**Table of volume per atom, net spin moment per atom and formation energy for crystals that contain nickel**

PBEsol calculations in VASP gave the volume per atom, net spin moment per atom and formation energy listed here for 11 crystals that contain nickel.

| crystal | structure | volume per atom (Å³) | net moment per atom (μB) | formation energy (eV/atom) |
|---|---|---|---|---|
| Al5NiW2 | P4/mmm | 14.28 | 0.02 | −0.137 |
| AlNiCu2Ag | Pm | 13.02 | 0.04 | 0.069 |
| Ti2Al8NiCu | P4/mmm | 17.99 | 0.06 | −0.045 |
| Ta2Co11NiMo2 | Amm2 | 11.32 | 0.16 | −0.194 |
| CoNiRu2 | R-3m | 11.98 | 0.23 | 0.173 |
| MnFeNi2P2 | Pmn2_1 | 10.66 | 0.47 | −0.608 |
| CoNiRhRu | Pc | 12.11 | 0.56 | 0.099 |
| TbNi2B2C | I4/mmm | 10.51 | 0.97 | −0.557 |
| FeNi2Pt | R-3m | 12.08 | 1.06 | −0.004 |
| Fe2Co2NiRu | I4mm | 11.06 | 1.21 | 0.066 |
| Fe3Co2Ni6Pt | Pm | 11.03 | 1.25 | −0.047 |

Where the net spin moment per atom was larger, the volume per atom was mostly smaller. Against this tendency, CoNiRhRu had a larger net spin moment per atom than Ta2Co11NiMo2 (0.56 μB and 0.16 μB) but a larger volume per atom (12.11 Å³ and 11.32 Å³).

A further case was recorded for FeNi2Pt and MnFeNi2P2. Of the two, FeNi2Pt had the larger net spin moment per atom, at 1.06 μB against 0.47 μB. Its volume per atom, however, was larger: 12.08 Å³ for FeNi2Pt against 10.66 Å³ for MnFeNi2P2. The 3 crystals that contain aluminium had a mean volume per atom of 15.10 Å³, the others one of 11.34 Å³. In volume per atom, the table spanned 10.51 Å³ (TbNi2B2C) to 17.99 Å³ (Ti2Al8NiCu).